Below you will find 18 films that contain phosphorus, each with its minimum direct gap and electron affinity as calculated in CP2K 2026.2 with PBE. For the crystal structures, a relaxation with another method, PBEsol, was done first.

\begin{tabular}{lrrrr}
\hline
crystal & crystal structure & film & minimum direct gap (eV) & electron affinity (eV) \\
\hline
BaNaP(10-10) & P-62m & 13.6 Å & 0.607 & 1.776 \\
CaCuP(11-20) & P6\_3/mmc & 4.0 Å & 1.043 & 2.896 \\
Ag3PS4(100) & Pmn2\_1 & 3.8 Å & 1.878 & 3.481 \\
ZnP2(001) & P4\_32\_12 & 9.2 Å & 1.710 & 3.556 \\
CsTlP2S6(100) & Imm2 & 7.1 Å & 1.711 & 3.736 \\
Al2InAsP2(100) & Imm2 & 4.0 Å & 2.053 & 3.805 \\
In3AsPN(11-20) & P3m1 & 4.0 Å & 1.631 & 3.828 \\
Ga5As3P2(11-20) & R3m & 7.9 Å & 1.607 & 3.920 \\
Ga3As2P(100) & Imm2 & 7.9 Å & 1.262 & 4.027 \\
Al2PN(11-20) & R3m & 10.3 Å & 0.786 & 4.201 \\
AlIn2SbP2(010) & Imm2 & 10.6 Å & 0.653 & 4.236 \\
GaP(110) & zinc blende & 11.6 Å & 1.773 & 4.250 \\
Al4GaSb2P3(11-20) & R3m & 8.1 Å & 1.176 & 4.313 \\
Al2GaAsP2(010) & Imm2 & 11.7 Å & 1.650 & 4.328 \\
In5P3N2(100) & Imm2 & 7.8 Å & 0.991 & 4.333 \\
Al2AsP(11-20) & R3m & 11.8 Å & 1.508 & 4.503 \\
AlInAsP(11-20) & R3m & 6.1 Å & 0.636 & 4.888 \\
AlP(110) & – & 10 Å, P at the surface & 1.261 & 4.910 \\
\hline
\end{tabular}

AlP(110) has the largest electron affinity in the table, at 4.910 eV. The smallest electron affinity belongs to BaNaP(10-10), at 1.776 eV. Knowing the electron affinity of a crystal here tells you little about its minimum direct gap. GaP(110) and Al4GaSb2P3(11-20) have nearly the same electron affinity (4.250 eV and 4.313 eV), but their minimum direct gap differs clearly: 1.773 eV against 1.176 eV.